For 13 crystals of three elements, elastic constant C11, minimum optical phonon frequency and Young's modulus were calculated with PET-MAD-S 1.6, using UPET. The results are tabulated below.

\begin{tabular}{lrrr}
\hline
crystal & C11 (GPa) & min. optical phonon at Γ (cm⁻¹) & Young's modulus (GPa) \\
\hline
Ge2SnS3 (P-3m1) & 99.14 & -120 & 85.4 \\
IrWO6 (P4/mmm) & 376.77 & -112 & 301.2 \\
LaPd3Se4 (Pm-3n) & 143.26 & 12 & 78.9 \\
Rb3BrCl2 (P-6m2) & 16.08 & 39 & 8.1 \\
Cu3Ag3Au2 (P4mm) & 152.15 & 72 & 102.4 \\
Hf2Nb3N5 (R-3m) & 361.15 & 78 & 274.6 \\
ScAuHg2 (Heusler) & 94.85 & 80 & 59.5 \\
Lu2ScAl9 (P-3m1) & 155.65 & 85 & 137.5 \\
Hf3TaC4 (P4/mmm) & 444.27 & 98 & 405.3 \\
TaMoN2 (P-6m2) & 431.14 & 113 & 346.4 \\
Li2AlAg (Heusler) & 44.18 & 127 & 46.4 \\
TiSnC2 (P-4m2) & 263.72 & 183 & 158.0 \\
TiNb5N6 (R32) & 489.47 & 187 & 448.3 \\
\hline
\end{tabular}

TiNb5N6 has the highest elastic constant C11, 489.47 GPa. Rb3BrCl2 has the lowest, 16.08 GPa. Crystals with a higher elastic constant C11 mostly have a higher Young's modulus as well. LaPd3Se4 and Ge2SnS3 break the pattern. Elastic constant C11: 143.26 GPa for LaPd3Se4, 99.14 GPa for Ge2SnS3. Young's modulus: 78.9 GPa for LaPd3Se4, 85.4 GPa for Ge2SnS3, so the Young's modulus of LaPd3Se4 is lower. Mean elastic constant C11: 427.25 GPa for the 3 crystals that contain nitrogen, 179.01 GPa for the rest. Read a negative number in the phonon table as an imaginary frequency. A mode of this kind shows that the structure is not stable in this arrangement.